Elastic constant C12, band gap and Poisson's ratio of crystals that contain selenium

The following table gives the elastic constant C12, band gap and Poisson's ratio for 11 crystals that contain selenium. Every entry is the result of an LDA calculation performed with SIESTA 5.4.2.

| crystal | structure | C12 (GPa) | band gap (eV) | Poisson's ratio |
|---|---|---|---|---|
| ZnSe | rock salt | 52 | 0.000 | 0.280 |
| Cd2SeS | P-4m2 | 43 | 0.799 | 0.382 |
| YSe | rock salt | 20 | 0.000 | 0.322 |
| Sn3Te2Se | P-3m1 | 25 | 0.000 | 0.244 |
| ZnCd2Se3 | P3m1 | 54 | 0.638 | 0.388 |
| MgSnSeC | R3m | 47 | 0.000 | 0.383 |
| HgSe | rock salt | 57 | 0.000 | 0.360 |
| MgZn2SeS2 | I-4m2 | 45 | 2.137 | 0.359 |
| GaInSe2 | P6_3mc | 29 | 0.283 | 0.290 |
| CsLiSe | P4/nmm | 11 | 2.431 | 0.254 |
| RbLiSe | P4/nmm | 12 | 2.426 | 0.278 |

Looking down the table, I see that the crystals with a higher elastic constant C12 mostly show a higher Poisson's ratio too. Consider ZnSe and Cd2SeS. The elastic constant C12 is 52 GPa for ZnSe and 43 GPa for Cd2SeS, so ZnSe has the higher elastic constant C12. Its Poisson's ratio, however, is lower: 0.280, as against 0.382. The highest Poisson's ratio in the table belongs to ZnCd2Se3 and the lowest to Sn3Te2Se.